## Substitution energy and distance to the site's neighbours of point defects in crystals that contain zinc

What follows is a table of substitution energy and distance to the site's neighbours for 10 point defects in crystals that contain zinc, computed with PBEsol in VASP.

```json
[
  {"crystal": "ZnPd6Pb", "crystal structure": "P4/mmm", "defect": "Al-doped, cell of 32 atoms", "substitution energy (eV)": -1.435, "mean distance to neighbours (Å)": 2.7261},
  {"crystal": "Zn2SeS", "crystal structure": "P-4m2", "defect": "Bi-doped, −0.8% biaxial strain in the (001) plane, cell of 32 atoms", "substitution energy (eV)": 3.248, "mean distance to neighbours (Å)": 2.5990},
  {"crystal": "Zn6TeSeS4", "crystal structure": "P3m1", "defect": "Sb-doped, cell of 48 atoms", "substitution energy (eV)": 0.958, "mean distance to neighbours (Å)": 2.5317},
  {"crystal": "ZnCd2HgTe4", "crystal structure": "P3m1", "defect": "As-doped, cell of 32 atoms", "substitution energy (eV)": 0.864, "mean distance to neighbours (Å)": 2.5299},
  {"crystal": "ZnS", "crystal structure": "P6_3mc", "defect": "Ga-doped, cell of 32 atoms", "substitution energy (eV)": 1.608, "mean distance to neighbours (Å)": 2.4211},
  {"crystal": "Cu2ZnSnS4", "crystal structure": "I-42m", "defect": "Zr-doped, cell of 32 atoms", "substitution energy (eV)": -0.614, "mean distance to neighbours (Å)": 2.4187},
  {"crystal": "Mg2ZnO3", "crystal structure": "I4/mmm", "defect": "P-doped, cell of 30 atoms", "substitution energy (eV)": 6.851, "mean distance to neighbours (Å)": 2.3048},
  {"crystal": "Zn2GeSnO6", "crystal structure": "R3", "defect": "Ga-doped, cell of 40 atoms", "substitution energy (eV)": 1.275, "mean distance to neighbours (Å)": 1.9923},
  {"crystal": "Mg3Zn2O5", "crystal structure": "C2/m", "defect": "Al-doped, cell of 30 atoms", "substitution energy (eV)": -1.423, "mean distance to neighbours (Å)": 1.9763},
  {"crystal": "Zn4Si3GeN8", "crystal structure": "P1", "defect": "O-doped, cell of 32 atoms", "substitution energy (eV)": -0.105, "mean distance to neighbours (Å)": 1.7459}
]
```

The distance to the site's neighbours is largest for Al-doped ZnPd6Pb (2.7261 Å) and smallest for O-doped Zn4Si3GeN8 (1.7459 Å). Knowing the substitution energy of a crystal here tells you little about its distance to the site's neighbours. The defect energies are for neutral defects, with atoms exchanged against the pure elements.